Calculated degree of spin polarisation near the Fermi level and maximum atomic spin moment across crystals that contain sulfur

Calculations with r2SCAN in the unnamed code supply the degree of spin polarisation near the Fermi level and maximum atomic spin moment of the 16 crystals that contain sulfur gathered in the following table.

```
crystal     structure  degree of spin polarisation (%)  max. spin moment of an atom (μB)
La2TiMnS6       Fm-3m                             1.38                             3.892
VTl2CS          P-6m2                            25.00                             1.130
CoNiS2           R-3m                            63.57                             0.788
NiCu2SnS4         I-4                            68.30                             1.124
NdS         rock salt                            73.61                             3.313
CrS         NiAs type                            75.78                             3.728
Sr2MgReS6        I4/m                            83.06                             0.760
TiCr3S6            R3                            84.53                             2.873
FeCu3Se2S2       Cmm2                            86.90                             3.031
Ba2SrRuS6         R-3                            87.49                             1.743
NaCr2S4          P2/m                            87.94                             2.645
BaVS3        P6_3/mmc                            92.22                             1.127
MnCu3Se2S2       Cmm2                            96.22                             2.737
VCuS2           P-3m1                            99.32                             1.815
Li3CrS4         P-43m                           100.00                             1.062
LiVS2           P-3m1                           100.00                             1.741
```

No clear connection between the maximum atomic spin moment and the degree of spin polarisation near the Fermi level appears in these data. VTl2CS and BaVS3 have nearly the same maximum atomic spin moment (1.130 μB and 1.127 μB) but clearly different degrees of spin polarisation near the Fermi level (25.00 % and 92.22 %).

Not all of these crystals are necessarily makeable, and calculations of this kind do not settle the question. Some exist only on paper.